# Crystals of space group P31m that contain nitrogen, calculated band gap, effective electron mass, lattice parameter a and density

Calculated band gap, effective electron mass, lattice parameter a and density of 6 crystals of space group P31m that contain nitrogen (r2SCAN+D3(BJ)-ATM, the unnamed code).

| crystal | band gap (eV) | electron mass (mₑ) | a (Å) | density (g/cm³) |
|---|---|---|---|---|
| ScIn5N6 | 1.0 | 0.153 | 6.12 | 6.369 |
| GaIn5N6 | 0.3 | 0.040 | 6.02 | 6.852 |
| AlIn5N6 | 0.6 | 0.082 | 5.99 | 6.548 |
| In5BN6 | 0.4 | 0.067 | 5.85 | 6.927 |
| Sc3Al3In5BN12 | 1.4 | 0.205 | 5.78 | 5.214 |
| MgZn2Si3N6 | 1.6 | 0.284 | 5.27 | 4.275 |

The density ranges from 4.275 g/cm³ for MgZn2Si3N6 to 6.927 g/cm³ for In5BN6. As the density rises, the effective electron mass mostly falls. The trend does not hold for In5BN6 and GaIn5N6. In5BN6 has the higher density, 6.927 g/cm³ against 6.852 g/cm³, but its effective electron mass is larger, 0.067 mₑ against 0.040 mₑ.